Elastic constant C13, lattice parameter a and estimated Vickers hardness for a set of crystals with the wurtzite structure

The table lists the elastic constant C13, lattice parameter a and estimated Vickers hardness of 7 crystals with the wurtzite structure, calculated with PET-MAD-S 1.6+D3(BJ) in UPET.

| crystal | C13 (GPa) | a (Å) | estimated Vickers hardness (GPa) |
|---|---|---|---|
| BN | 43 | 2.54 | 57.54 |
| AlN | 102 | 3.10 | 19.21 |
| GaSb | 21 | 4.30 | 4.75 |
| InP | 37 | 4.14 | 4.46 |
| AlSb | 26 | 4.34 | 4.07 |
| InAs | 33 | 4.28 | 3.96 |
| InSb | 25 | 4.58 | 3.07 |

- At the extremes of elastic constant C13 stand AlN with 102 GPa and GaSb with 21 GPa.
- The elastic constant C13 mostly falls as the lattice parameter a rises: a larger lattice parameter a tends to come with a lower elastic constant C13.
- AlN goes against this: its lattice parameter a is larger than that of BN (3.10 Å against 2.54 Å), yet its elastic constant C13 is higher (102 GPa against 43 GPa).